## Crystals of three elements: minimum direct gaps

For this table we took 10 crystals of three elements and ran r2SCAN calculations in VASP to get their minimum direct gaps. All the crystal structures had been relaxed beforehand with PBEsol, and those were the structures the calculations used. The mean atomic mass was simply worked out from each formula and was not part of the calculated results.

```
crystal   structure  mean atomic mass (u)  minimum direct gap (eV)
Pb2SeS       P4/mmm                 131.4                      0.4
Pb5SeS4        R-3m                 124.3                      0.6
TaNbN2         Imm2                  75.5                      0.8
CaSc2Sn2       P4mm                  73.5                      0.5
Rb2CdCl4     I4/mmm                  60.7                      4.4
Zr2SN2     P6_3/mmc                  48.5                      2.0
LiTaO3       P4/mbm                  47.2                      3.2
InAlN2       Pna2_1                  42.5                      2.1
Zr3GeO8        R-3m                  39.5                      2.8
Mg2CdO3        C2/m                  34.8                      3.0
```

Looking down the minimum direct gap column, Rb2CdCl4 came out on top with 4.4 eV, while Pb2SeS was at the other end with 0.4 eV. As a tendency rather than a strict rule, the crystals with the higher mean atomic masses had the smaller minimum direct gaps. One exception was Rb2CdCl4 against InAlN2. Rb2CdCl4 had the higher mean atomic mass (60.7 u against 42.5 u), yet its minimum direct gap was larger, 4.4 eV against 2.1 eV. Averaged over the 3 crystals that contain oxygen, the minimum direct gap came to 3.0 eV, and over the rest to 1.5 eV.